**Results for crystals that contain cadmium: maximum atomic spin moment, volume per atom and formation energy**

The following table gives calculated values for 13 crystals that contain cadmium: the maximum atomic spin moment, volume per atom and formation energy, obtained with PBEsol in VASP. Of the listed quantities, the mean atomic mass is the one that does not depend on the calculations, since the formula determines it.

| crystal | structure | mean atomic mass (u) | max. spin moment of an atom (μB) | volume per atom (Å³) | formation energy (eV/atom) |
|---|---|---|---|---|---|
| ErYCdHg | F-43m | 142 | 2.422 | 24.87 | -0.5315 |
| EuInCdPd | F-43m | 121 | 6.482 | 21.64 | -0.3939 |
| CeCdPd | P-62m | 120 | 0.499 | 21.76 | -0.5214 |
| LuVCd | Fmm2 | 113 | 2.383 | 20.42 | 0.1419 |
| MnCdTe2 | P4/mmm | 106 | 4.224 | 25.28 | -0.0650 |
| CaTiCd4Sb4 | P2/m | 102 | 1.271 | 25.91 | -0.1844 |
| EuZnCdP2 | P3m1 | 78 | 6.555 | 20.52 | -0.6616 |
| MnCdAu2Cl6 | R3 | 77 | 4.394 | 23.09 | -0.6284 |
| Mn5CdTe | P4/mmm | 74 | 3.120 | 15.59 | 0.3793 |
| Mn2CdSe2S | Imm2 | 69 | 4.295 | 24.61 | -0.3645 |
| Sr2CdOsO6 | Fm-3m | 57 | 1.291 | 13.75 | -1.8405 |
| CdNi2O4 | spinel | 42 | 0.725 | 10.77 | -0.9063 |
| MgMn2CdO4 | Pm | 39 | 4.337 | 13.47 | -1.5366 |

The maximum atomic spin moment ranges from 0.499 μB for CeCdPd to 6.555 μB for EuZnCdP2. Comparing the maximum atomic spin moment with the formation energy, no clear pattern appears in these data. Compare Mn2CdSe2S and MgMn2CdO4. With a maximum atomic spin moment of 4.295 μB and 4.337 μB, they are almost alike in this respect, yet the formation energy is -0.3645 eV/atom for Mn2CdSe2S and -1.5366 eV/atom for MgMn2CdO4.